**Screening results: densities of states at the Fermi level for crystals that contain tin**

For this screening we calculated the densities of states at the Fermi level of 6 crystals that contain tin using rev-vdW-DF2 as implemented in VASP 6.6.1, and the results are collected in the table. Unlike the other columns, the mean atomic mass is taken straight from the formula.

| crystal | structure | mean atomic mass (u) | DOS at the Fermi level (states/eV per atom) |
|---|---|---|---|
| SnCl3 | P-31m | 56 | 1.14 |
| Sn2PI | Pmc2_1 | 99 | 0.25 |
| SiGeSn3C3 | P3m1 | 62 | 0.20 |
| SnPbCS | P3m1 | 92 | 0.07 |
| GeSn2C | P-4m2 | 81 | 0.15 |
| GeSnTe2 | Pmn2_1 | 112 | 0.03 |

The highest density of states at the Fermi level belongs to SnCl3 and the lowest density of states at the Fermi level to GeSnTe2, with 1.14 states/eV per atom and 0.03 states/eV per atom respectively. There is a general tendency for a higher density of states at the Fermi level to come with a lower mean atomic mass, with some exceptions. Compare Sn2PI with GeSn2C: the density of states at the Fermi level is higher for Sn2PI (0.25 states/eV per atom against 0.15 states/eV per atom), while the mean atomic mass is higher (99 u against 81 u).